### Density and longitudinal speed of sound of crystals of space group R3

Below are 10 crystals of space group R3. Their density and longitudinal speed of sound come from calculations with PET-OMat-S in UPET.

```
crystal     density (g/cm³)  longitudinal speed of sound (km/s)
InFeBi2O6             8.167                               4.315
NbVAg2O6              6.223                               4.436
Al4CuPt3             10.766                               4.768
Co3IrSi3Ge            9.093                               5.867
Al7In2Ni6             5.799                               6.207
HfZnFe2O6             6.704                               6.213
LiNbTeO6              5.034                               6.796
Al9Co4Ni2             4.812                               7.002
ScNi2RuO6             5.487                               7.030
ScAl5N6               3.261                               9.690
```

Of all the crystals, ScAl5N6 has the highest longitudinal speed of sound (9.690 km/s). InFeBi2O6 has the lowest longitudinal speed of sound (4.315 km/s). Crystals with a higher density mostly have a lower longitudinal speed of sound. This is a trend, not a strict rule. An exception is Al4CuPt3. Its density is higher than that of InFeBi2O6, at 10.766 g/cm³ against 8.167 g/cm³. Its longitudinal speed of sound is higher, though, at 4.768 km/s against 4.315 km/s. The same happens with Co3IrSi3Ge and NbVAg2O6. Co3IrSi3Ge has a higher density than NbVAg2O6, 9.093 g/cm³ compared with 6.223 g/cm³. Its longitudinal speed of sound is higher, though: 5.867 km/s compared with 4.436 km/s.